Below are density of states near the Fermi level and substitution energy of 9 point defects in crystals that contain hafnium. We calculated them with Quantum ESPRESSO at the LDA level.

| crystal | crystal structure | defect | DOS within 0.4 eV of the Fermi level (states/eV per atom) | substitution energy (eV) |
|---|---|---|---|---|
| HfTi3Si8 | C222 | Mg-doped, cell of 24 atoms | 0.35 | 2.765 |
| Hf3Si3P8 | Imm2 | Zr-doped, cell of 28 atoms | 0.35 | -0.021 |
| HfTi2CN2 | P-3m1 | V-doped, cell of 24 atoms | 0.33 | 1.336 |
| HfNbCN | R3m | Mo-doped, cell of 28 atoms | 0.32 | 2.686 |
| HfTaN2 | P-6m2 | O-doped, cell of 36 atoms | 0.32 | -0.855 |
| HfN | rock salt | Ti-doped, cell of 32 atoms | 0.28 | 0.185 |
| HfTaC2 | R-3m | Ti-doped, cell of 28 atoms | 0.27 | 0.380 |
| ZrHfN2 | P-3m1 | Bi-doped, cell of 32 atoms | 0.26 | 7.206 |
| MgHfP2 | R-3m | Se-doped, cell of 28 atoms | 0.19 | -0.926 |

The density of states near the Fermi level does not follow the substitution energy in any obvious way.

We treat the defects as neutral. Defect energies refer to exchange of atoms with the pure elements.